**Calculated band gap, ionisation energy and electron affinity for films that contain nitrogen**

This report covers 9 films that contain nitrogen. Their band gap, ionisation energy and electron affinity were obtained from PBE+D3 calculations carried out with SIESTA 5.4.2. The crystal structures were relaxed beforehand with PBE, a different method from the one used for these values.

\begin{tabular}{lrrrrr}
\hline
crystal & crystal structure & film & band gap (eV) & ionisation energy (eV) & electron affinity (eV) \\
\hline
Al2InN3(11-20) & P3m1 & 6.5 Å & 1.3 & 5.3 & 4.0 \\
AlN(11-20) & wurtzite & 6.3 Å & 2.8 & 5.8 & 2.9 \\
ZnGeN2(100) & Pna2\_1 & 13.8 Å & 1.1 & 5.2 & 4.1 \\
Mg2SiSnN4(100) & I-4 & 4.7 Å & 0.7 & 4.3 & 3.5 \\
AlCuNCl(11-20) & P3m1 & 4.9 Å & 1.0 & 4.9 & 3.9 \\
NaGeN(11-20) & P6\_3mc & 9.3 Å & 1.0 & 2.9 & 1.9 \\
GaAlN2(010) & Cm & 7.9 Å & 2.1 & 5.6 & 3.5 \\
GaN(10-10) & wurtzite & 11.2 Å & 1.5 & 5.5 & 4.0 \\
Si3N4(0001) & P6\_3/m & 7.3 Å & 1.8 & 5.7 & 3.9 \\
\hline
\end{tabular}

The band gap spans the range from 0.7 eV for Mg2SiSnN4(100) to 2.8 eV for AlN(11-20). If you compare two crystals from the table, the one with the higher ionisation energy usually also has the larger band gap. The tendency does not hold for Mg2SiSnN4(100) and NaGeN(11-20). The ionisation energy of Mg2SiSnN4(100) is higher, 4.3 eV compared with 2.9 eV, but its band gap, 0.7 eV, is smaller than that of NaGeN(11-20), 1.0 eV. For AlN(11-20) the ionisation energy is 5.8 eV, for Si3N4(0001) it is 5.7 eV, almost the same. Their band gap, on the other hand, is 2.8 eV and 1.8 eV. The 4 crystals that contain aluminium have a mean band gap of 1.8 eV, the others one of 1.2 eV.